# Computed Debye temperature, Poisson's ratio, minimum optical phonon frequency and formation energy of crystals of space group Pmm2

The table holds calculated Debye temperature, Poisson's ratio, minimum optical phonon frequency and formation energy. It covers 12 crystals of space group Pmm2. The method is PET-OMAD-S, and the program is UPET 0.3.1.

| crystal | elastic Debye temperature (K) | Poisson's ratio | min. optical phonon at Γ (cm⁻¹) | formation energy (eV/atom) |
|---|---|---|---|---|
| MgZn5Te6 | 211.38 | 0.31 | 33.81 | -0.467 |
| GePb6C5 | 257.69 | 0.27 | 40.69 | 1.338 |
| AgPtW2 | 311.81 | 0.33 | 56.74 | 0.230 |
| ScAgTeS | 269.44 | 0.26 | 66.54 | -0.940 |
| TaNbSiGe | 317.23 | 0.35 | 76.26 | -0.337 |
| Ti3NbSi2Ge2 | 469.23 | 0.28 | 88.78 | -0.502 |
| AgPtMo2 | 365.60 | 0.32 | 88.96 | 0.111 |
| HfTi3Si8 | 582.53 | 0.20 | 98.35 | -0.665 |
| Ta2NbMoP4 | 463.85 | 0.26 | 110.85 | -0.967 |
| Ti2NbMoSi4 | 473.70 | 0.31 | 127.24 | -0.487 |
| Zr3Ti3C2N4 | 738.37 | 0.23 | 131.68 | -1.610 |
| TaNbN2 | 613.67 | 0.24 | 190.80 | -1.361 |

- The minimum optical phonon frequency ranges from 33.81 cm⁻¹ for MgZn5Te6 to 190.80 cm⁻¹ for TaNbN2.
- Crystals with a higher minimum optical phonon frequency mostly have a higher Debye temperature as well.
- ScAgTeS and AgPtW2 run against this tendency. The minimum optical phonon frequency of ScAgTeS is higher, at 66.54 cm⁻¹ against 56.74 cm⁻¹. Yet its Debye temperature is lower, at 269.44 K against 311.81 K.